Calculated density, Fermi velocity and mean nearest-neighbour distance of crystals that contain oxygen

For 6 crystals that contain oxygen, the density, Fermi velocity and mean nearest-neighbour distance were calculated with PBEsol, using VASP. The results are collected in the following table.

| crystal | structure | density (g/cm³) | mean Fermi velocity (×10⁵ m/s) | mean nearest-neighbour distance (Å) |
|---|---|---|---|---|
| NaMoSO | R3m | 5.2 | 4.576 | 2.2676 |
| LaScCO | R3m | 5.9 | 2.367 | 2.3945 |
| InCuO2 | R3m | 6.5 | 1.909 | 2.0516 |
| YAuO2 | P3m1 | 8.3 | 3.973 | 2.2928 |
| CoHgO2 | R3m | 8.9 | 1.940 | 1.9158 |
| HfFeNO | R3m | 10.1 | 1.942 | 2.1144 |

In most cases, a crystal with a higher Fermi velocity than another also had a larger mean nearest-neighbour distance. An exception was found in NaMoSO and LaScCO. Although the Fermi velocity was higher for NaMoSO (4.576 ×10⁵ m/s) than for LaScCO (2.367 ×10⁵ m/s), the mean nearest-neighbour distance of NaMoSO was smaller: 2.2676 Å against 2.3945 Å. The highest Fermi velocity in the table was that of NaMoSO, 4.576 ×10⁵ m/s, and the lowest was that of InCuO2, 1.909 ×10⁵ m/s.